This table gives calculated electron affinity and ionisation energy for 16 films with (11-20) faces. The calculations used PBE and were run in SIESTA. The calculations start from structures previously relaxed with LDA.

| crystal | crystal structure | film | electron affinity (eV) | ionisation energy (eV) |
|---|---|---|---|---|
| ScAlO3(11-20) | R3c | 7.5 Å | 2.61 | 6.4 |
| GaAgO2(11-20) | P3m1 | 7.7 Å | 4.98 | 5.8 |
| MgCdTe2(11-20) | P3m1 | 4.5 Å | 2.75 | 5.7 |
| AlIn4As2P3(11-20) | R3m | 4.1 Å | 3.41 | 5.2 |
| ScInCdO4(11-20) | R3m | 8.5 Å | 3.48 | 5.2 |
| ZnHgTeSe(11-20) | R3m | 8.5 Å | 3.61 | 5.1 |
| Ga2AsP(11-20) | R3m | 5.8 Å | 4.81 | 5.1 |
| Zr2HfS6(11-20) | P-3m1 | 4.7 Å | 4.81 | 4.9 |
| Si3Ge(11-20) | P3m1 | 9.6 Å, H-capped | 3.29 | 4.6 |
| Si2Ge5C(11-20) | P3m1 | 9.4 Å | 4.35 | 4.5 |
| Al3BAs4(11-20) | R3m | 5.8 Å | 4.48 | 4.5 |
| Si2GeSnC2(11-20) | P3m1 | 5.2 Å | 4.34 | 4.4 |
| LaYO3(11-20) | P-3m1 | 7.5 Å | 0.64 | 3.8 |
| LuAuGe(11-20) | P6_3mc | 8.7 Å | 3.68 | 3.7 |
| Sc2InN3(11-20) | P3m1 | 5.2 Å | 2.62 | 3.7 |
| Y3C2Br(11-20) | P-3m1 | 3.6 Å | 1.11 | 1.2 |

For the crystals listed, the ionisation energy varies without any clear dependence on the electron affinity. ScAlO3(11-20) and Sc2InN3(11-20) have nearly the same electron affinity (2.61 eV and 2.62 eV), but their ionisation energy differs clearly: 6.4 eV against 3.7 eV. At 4.98 eV, GaAgO2(11-20) has the largest electron affinity in the table, and LaYO3(11-20), at 0.64 eV, has the smallest.